Table of Young's modulus, lattice parameter a and density for crystals of space group Pm

For 6 crystals of space group Pm, I computed the Young's modulus, lattice parameter a and density with LAMMPS at the rigid-ion Morse level, and the results are collected in the following table. The column of mean atomic masses is derived from the formulas alone.

```
crystal        Young's modulus (GPa)  a (Å)  density (g/cm³)  mean atomic mass (u)
Mg3CoO4                         82.7  5.090              3.4                 24.48
Li4MgZnSiGeO8                  105.0  4.933              3.4                 21.63
TiSi2GeO8                      346.5  4.364              4.6                 25.39
CaZn3O4                         54.2  5.238              4.8                 37.53
Mg3ZnSn2O8                     149.9  5.048              5.4                 35.98
ZrGeSn2O8                      313.1  4.688              6.4                 44.11
```

The Young's modulus is highest for TiSi2GeO8 and lowest for CaZn3O4, with values of 346.5 GPa and 54.2 GPa. Crystals with a larger lattice parameter a mostly have a lower Young's modulus. The tendency does not hold for Mg3ZnSn2O8 and Li4MgZnSiGeO8. The lattice parameter a is 5.048 Å for Mg3ZnSn2O8 and 4.933 Å for Li4MgZnSiGeO8, so it is larger for Mg3ZnSn2O8, whereas the Young's modulus of Mg3ZnSn2O8 (149.9 GPa) is higher than that of Li4MgZnSiGeO8 (105.0 GPa). Of the crystals in the table, 3 contain germanium. Their mean Young's modulus is 254.9 GPa, compared with 95.6 GPa for the remaining ones.